The table below lists the surface energy, work function, net spin moment per atom and density of states near the Fermi level of 7 films with (11-20) faces that contain copper, as calculated with PBE in SIESTA 5.4.2.

| crystal | crystal structure | film | surface energy (J/m²) | work function (eV) | net moment per atom (μB) | DOS within 0.2 eV of the Fermi level (states/eV per atom) |
|---|---|---|---|---|---|---|
| CoNiCu(11-20) | P3m1 | 3.8 Å | 2.514 | 3.98 | 0.862 | 1.3 |
| Co2Ni3Cu2(11-20) | R3m | 6.2 Å | 2.440 | 4.19 | 0.796 | 1.2 |
| CoCu(11-20) | WC type | 5.0 Å | 2.347 | 4.08 | 0.874 | 1.1 |
| NiCu(11-20) | R-3m | 6.3 Å | 2.315 | 4.32 | 0.251 | 1.2 |
| Ni2Cu5(11-20) | R-3m | 6.3 Å | 2.132 | 4.29 | 0.120 | 0.7 |
| MnCu(11-20) | R-3m | 9.0 Å | 1.788 | 3.70 | 1.832 | 0.8 |
| FeCuSe2(11-20) | P3m1 | 5.9 Å | 0.196 | 5.36 | 0.628 | 0.5 |

As a rule, though not without exceptions, the net spin moment per atom is smaller for those crystals whose work function is larger. The trend does not hold for FeCuSe2(11-20) and Ni2Cu5(11-20): although FeCuSe2(11-20) has the larger work function of the two (5.36 eV against 4.29 eV), its net spin moment per atom of 0.628 μB is larger than the 0.120 μB of Ni2Cu5(11-20). Of the crystals listed, FeCuSe2(11-20) has the largest work function (5.36 eV), while MnCu(11-20) has the smallest work function (3.70 eV).